Distance to the site's neighbours, change in volume per atom and density of states near the Fermi level for point defects in crystals that contain copper

This page collects calculated distance to the site's neighbours, change in volume per atom and density of states near the Fermi level for 9 point defects in crystals that contain copper. The calculations used r2SCAN as implemented in the unnamed plane-wave code.

| crystal | crystal structure | defect | mean distance to neighbours (Å) | change in volume (%) | DOS within 0.4 eV of the Fermi level (states/eV per atom) |
|---|---|---|---|---|---|
| CuSn | NiAs type | Au-doped, cell of 32 atoms | 2.75 | 1.552 | 0.288 |
| Cu2Se | Cmcm | 6.25% As | 2.33 | -0.145 | 0.089 |
| CuAu | P4/mmm | 6.25% Ag | 2.75 | -0.117 | 0.262 |
| Al3Cu | C2/m | 5.56% Ga | 2.78 | 0.099 | 0.324 |
| Cu2Sb | P4/nmm | Ga-doped, cell of 24 atoms | 2.66 | -2.175 | 0.302 |
| Ti2Cu | I4/mmm | Ni-doped, cell of 27 atoms | 2.75 | -0.583 | 0.646 |
| Cu2GeS3 | Imm2 | O-doped, cell of 30 atoms | 2.52 | -0.300 | 0.125 |
| GaCu6Sn | P-6m2 | Hg-doped, cell of 48 atoms | 2.74 | 0.953 | 0.272 |
| SrCuO2 | P4/mmm | Cr-doped, cell of 32 atoms | 1.96 | 0.604 | 0.139 |

Of all entries, Al3Cu with 5.56% Ga reaches the largest distance to the site's neighbours with 2.78 Å, while Cr-doped SrCuO2 stays at 1.96 Å, the smallest value listed. Crystals with a larger distance to the site's neighbours mostly have a higher density of states near the Fermi level as well. The tendency does not hold for CuAu with 6.25% Ag and Ga-doped Cu2Sb. With a distance to the site's neighbours of 2.75 Å against 2.66 Å, CuAu with 6.25% Ag still has a density of states near the Fermi level of 0.262 states/eV per atom, which is lower than the 0.302 states/eV per atom of Ga-doped Cu2Sb.